Listed here are 9 tantalum vacancies in crystals that contain oxygen with their gap between filled and empty levels, maximum atomic spin moment and maximum shift of a host atom, each obtained from a PBEsol calculation in the unnamed code.

| crystal | crystal structure | defect | gap between filled and empty levels (eV) | max. spin moment of an atom (μB) | max. shift of a host atom (Å) |
|---|---|---|---|---|---|
| SrTa2O6 | P4/mmm | Ta vacancy, cell of 35 atoms | 0.86 | 0.3 | 1.52 |
| LiTa2AgO6 | R3 | Ta vacancy (site 2 of 2), cell of 39 atoms | 0.00 | 0.3 | 1.18 |
| Li3TaO4 | Pmn2_1 | Ta vacancy, cell of 31 atoms | 0.70 | 0.3 | 1.72 |
| KTaO3 | cubic perovskite | Ta vacancy, cell of 39 atoms | 0.00 | 0.5 | 0.13 |
| TaAlO4 | P2/c | Ta vacancy, cell of 23 atoms | 0.00 | 0.7 | 0.31 |
| SrTaNO2 | C2/m | Ta vacancy (site 2 of 3), cell of 39 atoms | 0.00 | 0.8 | 0.28 |
| MgTa2O6 | Pmn2_1 | Ta vacancy, cell of 35 atoms | 0.24 | 0.9 | 0.69 |
| ScHfTaO6 | P4_2nm | Ta vacancy, cell of 35 atoms | 0.15 | 0.9 | 0.86 |
| ScZrTaO6 | P4_2nm | Ta vacancy, cell of 35 atoms | 0.21 | 1.0 | 0.85 |

The largest maximum shift of a host atom in the table belongs to the Ta vacancy in Li3TaO4, at 1.72 Å, and the smallest to the Ta vacancy in KTaO3, at 0.13 Å. Looking across the table, maximum shift of a host atom and gap between filled and empty levels tend to rise together, although the trend is not strict. Against this trend, the Ta vacancy in LiTa2AgO6 has a larger maximum shift of a host atom than the Ta vacancy in MgTa2O6 (1.18 Å and 0.69 Å), but its gap between filled and empty levels of 0.00 eV is smaller than the 0.24 eV of the Ta vacancy in MgTa2O6.